### Crystals of two elements and their calculated formation energy and mean nearest-neighbour distance

For 10 crystals of two elements, the formation energy and mean nearest-neighbour distance given in the table were obtained from optB88-vdW calculations performed with VASP.

```
crystal,structure,formation energy (eV/atom),mean nearest-neighbour distance (Å)
Ca2N,R-3m,-0.9711,2.42
Si3Sn,Fmm2,0.2121,2.43
Pt2Ge,P-62m,-0.3098,2.51
GaIr,Pnma,-0.2823,2.57
TaZn2,cubic Laves,-0.0571,2.65
NbGe2,P6_222,-0.2907,2.69
CdS,rock salt,-0.6680,2.75
HfIr2,cubic Laves,-0.6691,2.77
Hf5Se4,I4/m,-0.9623,2.77
Hf3Cu,Cu3Au type,0.0651,3.01
```

In this set of crystals, knowing the formation energy gives little indication of the mean nearest-neighbour distance. Among the crystals in the table, Si3Sn has the highest formation energy (0.2121 eV/atom), whereas Ca2N has the lowest (-0.9711 eV/atom).